We calculated the volume per atom and density of 7 crystals that contain tellurium with LDA, using CP2K 2026.2. The table collects the results. The column with the mean atomic mass needs no calculation. The formula fixes it.

| crystal | volume per atom (Å³) | mean atomic mass (u) | density (g/cm³) |
|---|---|---|---|
| SnPbTe2 (P4/nmm) | 31.3 | 145 | 7.7 |
| In2GeSb2Te7 (P3m1) | 29.5 | 120 | 6.7 |
| MnSbTe3 (C2/m) | 28.2 | 112 | 6.6 |
| TeSe (P3_221) | 27.4 | 103 | 6.3 |
| MnZnTe2 (P-3m1) | 22.5 | 94 | 6.9 |
| Zn6Te3SeS2 (P-4m2) | 23.4 | 77 | 5.4 |
| Mg3SiTe (Pmmm) | 26.4 | 46 | 2.9 |

The volume per atom ranges from 22.5 Å³ for MnZnTe2 up to 31.3 Å³ for SnPbTe2. Crystals with a larger volume per atom mostly have a higher mean atomic mass too. MnZnTe2 and Mg3SiTe are one counterexample. The volume per atom of Mg3SiTe (26.4 Å³) is larger than that of MnZnTe2 (22.5 Å³), but the mean atomic mass of Mg3SiTe (46 u) is lower than that of MnZnTe2 (94 u).